The following mean nearest-neighbour distance and density of 11 crystals that contain oxygen come from calculations I ran in VASP 6.6.1 with PBE. Note on the table: the mean atomic mass is taken from the formula and is not a calculated quantity.

```
crystal                    mean nearest-neighbour distance (Å)  density (g/cm³)  mean atomic mass (u)
ZnGeO3 (R3c)                                              1.92              6.2                    37
CdSnO3 (Cm)                                               2.12              7.0                    56
Mg2Zn2CdCuO6 (Cm)                                         2.00              4.8                    38
RuBiO3 (cubic perovskite)                                 2.16              9.4                    72
GeSn3O8 (I-42m)                                           1.95              6.8                    46
Ba2TaPO6 (Fm-3m)                                          2.21              6.9                    58
PdO (P4_2/mmc)                                            2.05              7.9                    61
Ga2CuO4 (spinel)                                          2.01              5.9                    38
SiSn3O8 (C2/m)                                            1.92              6.2                    43
HfTi2GeO8 (P422)                                          1.93              6.5                    40
ScPb2BiO6 (P4/mmm)                                        2.23              8.6                    76
```

At the top end of density is RuBiO3 with 9.4 g/cm³. At the bottom end is Mg2Zn2CdCuO6 with 4.8 g/cm³. On the whole, the mean atomic mass rises with the density, though not for every pair. ZnGeO3 goes against this. Its density is higher than that of Mg2Zn2CdCuO6 (6.2 g/cm³ against 4.8 g/cm³), yet its mean atomic mass is lower (37 u against 38 u). The volume per atom of Mg2Zn2CdCuO6 is 12.944 Å³, compared with 9.960 Å³ for ZnGeO3. Since density is mass per volume, this extra room more than makes up for the heavier atoms of Mg2Zn2CdCuO6, and Mg2Zn2CdCuO6 ends up the less dense of the two.